**Calculated band gaps for crystals that contain sulfur**

The following table gives band gaps for 6 crystals that contain sulfur, as calculated by Quantum ESPRESSO 7.5 at the revPBE+D3(BJ) level. Structure relaxation was carried out with r2SCAN+D3(BJ) prior to the calculations reported here. The column for mean atomic mass is computed from the formula alone.

| crystal | structure | band gap (eV) | mean atomic mass (u) |
|---|---|---|---|
| Ag2Bi2SO3 | Imm2 | 0.374 | 89.22 |
| Ga4In4Se7S | P3m1 | 0.633 | 82.69 |
| BiSbS3 | Cm | 0.949 | 85.38 |
| InBi2SbS6 | Cm | 1.080 | 84.69 |
| GaS | P6_3/mmc | 1.684 | 50.89 |
| Na2Bi2SO3 | Imm2 | 1.695 | 68.00 |

Among the crystals listed, band gap is largest for Na2Bi2SO3 and smallest for Ag2Bi2SO3, with 1.695 eV and 0.374 eV respectively. Mean atomic mass and band gap tend to move in opposite directions across the table. The tendency does not hold for BiSbS3 compared with Ga4In4Se7S. Although BiSbS3 has the higher mean atomic mass (85.38 u, against 82.69 u for Ga4In4Se7S), its band gap of 0.949 eV is larger than the 0.633 eV of Ga4In4Se7S.

Whether each crystal can be synthesised is not determined by calculations of this kind, and some of them are hypothetical.